# On the quasiparticle mass enhancement, Sommerfeld coefficient and maximum instantaneous d-shell moment of crystals that contain aluminium

Calculations with PBEsol+DMFT in w2dynamics gave the quasiparticle mass enhancement, Sommerfeld coefficient and maximum instantaneous d-shell moment listed here for 11 crystals that contain aluminium. Structural relaxation had been done separately, with r2SCAN. The DMFT results are for the paramagnetic state at 600 K. The mean atomic mass was not a calculated result but followed from the formula.

| crystal | mass enhancement | Sommerfeld coefficient γ (mJ/(K²·mol of atoms)) | max. instantaneous moment of a d shell (μB) | mean atomic mass (u) |
|---|---|---|---|---|
| AlGaRu2 (Heusler) | 1.22 | 2.5 | 1.4 | 74.71 |
| TiAl2Ni (P4/mmm) | 1.25 | 1.4 | 1.7 | 40.13 |
| TiAl5Ir (P4/mmm) | 1.12 | 1.1 | 1.7 | 53.57 |
| AlWMo2 (P4_2/mmc) | 1.07 | 1.1 | 1.7 | 100.68 |
| TiTaAl6 (P4/mmm) | 1.08 | 0.7 | 1.7 | 48.84 |
| TaVAl6 (P4/mmm) | 1.15 | 0.5 | 1.8 | 49.22 |
| Al10WMo (P312) | 1.03 | 0.4 | 1.7 | 45.80 |
| AlGaRu2 (P4/mmm) | 1.22 | 2.4 | 1.4 | 74.71 |
| YAl2Ni (P4/mmm) | 1.18 | 2.1 | 1.0 | 50.39 |
| AlCuMo (Imma) | 1.10 | 1.0 | 1.8 | 62.16 |
| Al2Ru (P4/mmm) | 1.08 | 0.9 | 1.4 | 51.68 |

AlGaRu2 (Heusler) had the largest Sommerfeld coefficient, 2.5 mJ/(K²·mol of atoms), and Al10WMo the smallest, 0.4 mJ/(K²·mol of atoms). Crystals with a larger quasiparticle mass enhancement mostly had a larger Sommerfeld coefficient as well. A counterexample was TaVAl6 compared with AlWMo2. Its quasiparticle mass enhancement of 1.15 exceeded the 1.07 of AlWMo2, but its Sommerfeld coefficient of 0.5 mJ/(K²·mol of atoms) was smaller than the 1.1 mJ/(K²·mol of atoms) of AlWMo2.